Density of states near the Fermi level and outward shift of the neighbours of point defects in crystals that contain hafnium: calculated values

This table holds calculated density of states near the Fermi level and outward shift of the neighbours for 11 point defects in crystals that contain hafnium. The calculations used PBEsol and were run in the unnamed plane-wave code.

| crystal | crystal structure | defect | DOS within 0.4 eV of the Fermi level (states/eV per atom) | mean outward shift of neighbours (Å) |
|---|---|---|---|---|
| Zr2HfTiSi4 | Pm | Ti vacancy, cell of 31 atoms | 0.40 | -0.04 |
| ZrHfCN | R3m | C vacancy, cell of 27 atoms | 0.26 | 0.09 |
| Hf3GaC | Cmcm | Hf-on-Ga antisite, cell of 30 atoms | 0.56 | 0.05 |
| ZrHfTi2N4 | Pmmm | Hf-on-Zr antisite, cell of 32 atoms | 0.39 | -0.02 |
| Zr3HfTi2N6 | Cm | Ti-on-Zr antisite (site 1 of 3), cell of 36 atoms | 0.39 | -0.05 |
| Hf2Ni2Si3 | Cmcm | Si vacancy (6-fold site), cell of 27 atoms | 0.45 | -0.01 |
| HfTaN2 | Amm2 | Hf vacancy (site 1 of 2), cell of 35 atoms | 0.32 | 0.07 |
| ZrHf3N4 | Pm-3m | Hf vacancy, cell of 31 atoms | 0.29 | 0.06 |
| Zr2Hf3N5 | R-3m | Hf vacancy (site 2 of 2), cell of 29 atoms | 0.24 | 0.09 |
| ZrHfC2 | R-3m | Hf vacancy, cell of 27 atoms | 0.30 | 0.12 |
| Hf3Ti3C2N4 | Cm | C vacancy (next to 4 Hf and 2 Ti), cell of 35 atoms | 0.33 | 0.09 |

Of the crystals in the table, the Hf vacancy in ZrHfC2 has the largest outward shift of the neighbours, at 0.12 Å, and the Ti-on-Zr antisite in Zr3HfTi2N6 has the smallest outward shift of the neighbours, at -0.05 Å. Where the density of states near the Fermi level is higher, the outward shift of the neighbours is mostly smaller. An exception to this is the Hf-on-Ga antisite in Hf3GaC. Its density of states near the Fermi level (0.56 states/eV per atom) is higher than that of the Ti-on-Zr antisite in Zr3HfTi2N6 (0.39 states/eV per atom), yet its outward shift of the neighbours (0.05 Å) is larger than the -0.05 Å of the Ti-on-Zr antisite in Zr3HfTi2N6. For the crystals that contain carbon, 4 in all, the mean outward shift of the neighbours comes to 0.09 Å, against 0.01 Å for the remaining ones.